**Volume per atom, c-axis Drude plasma energy and c-axis product of resistivity and mean free path of crystals that contain platinum**

Listed below are the volume per atom, c-axis Drude plasma energy and c-axis product of resistivity and mean free path of 6 crystals that contain platinum, as calculated with PBE in VASP. The column with the mean atomic mass needs no calculation, since the formula alone determines it.

| crystal | structure | mean atomic mass (u) | volume per atom (Å³) | c-axis Drude plasma energy (eV) | c-axis product of resistivity and mean free path (×10⁻¹⁶ Ω m²) |
|---|---|---|---|---|---|
| AlCuPt | P3m1 | 95 | 14.405 | 7.46 | 8.09 |
| CoCuPt | I4mm | 106 | 13.040 | 5.57 | 9.87 |
| FePdPt | P3m1 | 119 | 14.540 | 4.90 | 13.22 |
| NiPt | R-3m | 127 | 13.568 | 5.56 | 7.22 |
| NiAgPt2 | P4/mmm | 139 | 14.999 | 5.25 | 9.61 |
| PdPt | P4/mmm | 151 | 15.389 | 7.08 | 4.50 |

The volume per atom is largest for PdPt (15.389 Å³) and smallest for CoCuPt (13.040 Å³). On the whole, a higher mean atomic mass tends to come with a larger volume per atom. CoCuPt and AlCuPt go against this tendency. With a mean atomic mass of 106 u, CoCuPt is above AlCuPt (95 u), while the volume per atom of CoCuPt, 13.040 Å³, is smaller than that of AlCuPt, 14.405 Å³. The volumes here come from PBE, which usually gives them slightly larger than measured. The densities are therefore slightly too low.